The table lists the volume per atom and density of 7 crystals that contain molybdenum, as calculated with SevenNet-l3i5 in SevenNet. The mean atomic mass column follows directly from the formula, not from the calculations.

| crystal | structure | volume per atom (Å³) | density (g/cm³) | mean atomic mass (u) |
|---|---|---|---|---|
| Al12Mo | Im-3 | 16.78 | 3.196 | 32.3 |
| Al4NiMo | I4/mmm | 17.20 | 4.226 | 43.8 |
| Ta2NbMoS8 | Pmmm | 20.03 | 5.578 | 67.3 |
| NbMoCN | Pmm2 | 10.81 | 8.255 | 53.7 |
| NbMo7N8 | P3m1 | 10.41 | 8.742 | 54.8 |
| TaMo3 | Pmma | 16.36 | 11.896 | 117.2 |
| TaW2MoN4 | P3m1 | 10.55 | 13.786 | 87.6 |

Where the density is higher, the volume per atom is usually smaller. This does not hold for Ta2NbMoS8 and Al12Mo. The density of Ta2NbMoS8 is higher, 5.578 g/cm³ against 3.196 g/cm³, while its volume per atom is larger, 20.03 Å³ against 16.78 Å³. Although more volume per atom is found for Ta2NbMoS8 than for Al12Mo, the density of Ta2NbMoS8 is higher. The mean atomic mass accounts for this, at 67.3 u for Ta2NbMoS8 and 32.3 u for Al12Mo. A volume per atom of 20.03 Å³ is calculated for Ta2NbMoS8, the largest value in the table. The smallest, 10.41 Å³, belongs to NbMo7N8.